For each of 11 films with (0001) faces that contain oxygen, the table gives the band gap, ionisation energy and electron affinity as calculated with HSE06@PBE in GPAW. Structures come from an earlier relaxation with r2SCAN.

<table>
<tr><th>crystal</th><th>crystal structure</th><th>film</th><th>band gap (eV)</th><th>ionisation energy (eV)</th><th>electron affinity (eV)</th></tr>
<tr><td>LuOF(0001)</td><td>R-3m</td><td>6.2 Å</td><td>6.068</td><td>7.8</td><td>1.8</td></tr>
<tr><td>LaOF(0001)</td><td>R-3m</td><td>20.1 Å</td><td>5.967</td><td>6.7</td><td>0.8</td></tr>
<tr><td>SiO2(0001)</td><td>P3_221</td><td>7.3 Å</td><td>5.634</td><td>9.8</td><td>4.2</td></tr>
<tr><td>La2O3(0001)</td><td>P-3m1</td><td>12.1 Å</td><td>5.586</td><td>6.6</td><td>1.0</td></tr>
<tr><td>MgSiO3(0001)</td><td>R-3</td><td>13.7 Å</td><td>5.406</td><td>6.3</td><td>0.9</td></tr>
<tr><td>Ga2O3(0001)</td><td>R-3c</td><td>11.2 Å</td><td>4.484</td><td>7.9</td><td>3.4</td></tr>
<tr><td>ZnSnO3(0001)</td><td>R-3</td><td>4.7 Å</td><td>4.204</td><td>8.0</td><td>3.8</td></tr>
<tr><td>GeO2(0001)</td><td>P3_221</td><td>5.7 Å</td><td>3.954</td><td>9.5</td><td>5.5</td></tr>
<tr><td>LuInO3(0001)</td><td>R-3</td><td>9.8 Å</td><td>3.684</td><td>5.1</td><td>1.4</td></tr>
<tr><td>SnO2(0001)</td><td>P3_221</td><td>12.5 Å</td><td>3.203</td><td>8.6</td><td>5.4</td></tr>
<tr><td>In2O3(0001)</td><td>R-3c</td><td>9.7 Å</td><td>2.798</td><td>7.5</td><td>4.7</td></tr>
</table>

The largest electron affinity belongs to GeO2(0001) and the smallest electron affinity to LaOF(0001). As a tendency, a larger electron affinity goes with a higher ionisation energy.

LuInO3(0001) and LaOF(0001) run against this: LuInO3(0001) has the larger electron affinity (1.4 eV against 0.8 eV), yet its ionisation energy is lower, 5.1 eV against 6.7 eV. SnO2(0001) and SiO2(0001) also run against the tendency. The electron affinity of SnO2(0001) is larger (5.4 eV versus 4.2 eV), but its ionisation energy is lower than that of SiO2(0001) (8.6 eV versus 9.8 eV).